The table holds calculated birefringence and minimum optical phonon frequency. It covers 16 crystals that contain oxygen. The calculations used PBEsol in VASP.

| crystal | structure | birefringence, extraordinary less ordinary index | min. optical phonon at Γ (cm⁻¹) |
|---|---|---|---|
| LiAlO2 | P6_3/mmc | -0.08 | -240 |
| Li2TaNbO6 | P4/mmm | 0.00 | -233 |
| TiSnO3 | cubic perovskite | 0.00 | -187 |
| Ca2ZrHfO6 | P4/mmm | 0.00 | -170 |
| BaHf2SnO6 | P4/mmm | -0.05 | -131 |
| Sr2ZrHfO6 | I4/m | 0.04 | -78 |
| NaLaTi2O6 | I-42m | 0.02 | -64 |
| SnPbO3 | P4mm | -0.08 | -63 |
| La2MgHfO6 | R-3 | -0.10 | -62 |
| Ba3ZrTi2O9 | P-3m1 | 0.00 | -47 |
| Sr2TaAlO6 | R-3 | 0.00 | -40 |
| K3NaCr2O8 | P-3m1 | 0.01 | 18 |
| LiTa2AgO6 | R3 | 0.00 | 65 |
| In2CdO4 | spinel | 0.00 | 81 |
| Ca3WO6 | R-3 | -0.05 | 102 |
| YAsO3 | R3m | -0.09 | 129 |

Sorting by birefringence gives no clear order in the minimum optical phonon frequency. Of all entries, YAsO3 has the highest minimum optical phonon frequency: 129 cm⁻¹. At the other end is LiAlO2, with -240 cm⁻¹. The table marks imaginary frequencies with a negative sign. One such frequency is enough: the structure is not stable in this form. Some of these crystals exist only as calculations. Whether all of them can be made is not shown here.